The following table contains calculated values of net spin moments per atom for 14 crystals that contain iridium. The calculations were carried out in VASP 6.6.1 with r2SCAN. For the relaxation of the crystal structures, which was done before these calculations, PBE+U had been used. Unlike the other values, the mean atomic mass is not a calculated result. It is taken from the formula.

\begin{tabular}{lrrr}
\hline
crystal & structure & net moment per atom (μB) & mean atomic mass (u) \\
\hline
VIr2O6 & P4\_2/mnm & 0.00 & 59.0 \\
Sr3CrIrO6 & R-3c & 0.00 & 54.8 \\
CrIr3O6 & Cmmm & 0.00 & 72.5 \\
Sr3FeIr2O9 & Cmcm & 0.00 & 56.5 \\
Sr2NiIrO6 & I4/m & 0.00 & 52.2 \\
Ba2CrIrO6 & Fm-3m & 0.10 & 61.5 \\
NiIr3O6 & Cmmm & 0.20 & 73.1 \\
NiIrO4 & Cmmm & 0.24 & 52.5 \\
Sr4CrIr3O12 & P-1 & 0.25 & 58.6 \\
Mg2FeIrO6 & P2\_1/c & 0.30 & 39.3 \\
V2Ir2O7 & Fd-3m & 0.38 & 54.4 \\
MgNi3Ir4O12 & Im-3 & 0.50 & 58.1 \\
CaMn3Ir4O12 & Im-3 & 0.55 & 58.3 \\
ZnCoIrO4 & P4\_122 & 0.57 & 54.4 \\
\hline
\end{tabular}

The mean atomic mass of Sr3CrIrO6 (54.8 u) is close to that of V2Ir2O7 (54.4 u). Their net spin moment per atom, however, differs clearly, with 0.00 μB for Sr3CrIrO6 against 0.38 μB for V2Ir2O7. From these values, no clear connection between mean atomic mass and net spin moment per atom can be drawn. The table can be split into the 4 crystals that contain strontium and the rest. The mean net spin moment per atom is 0.06 μB for the first group and 0.28 μB for the second.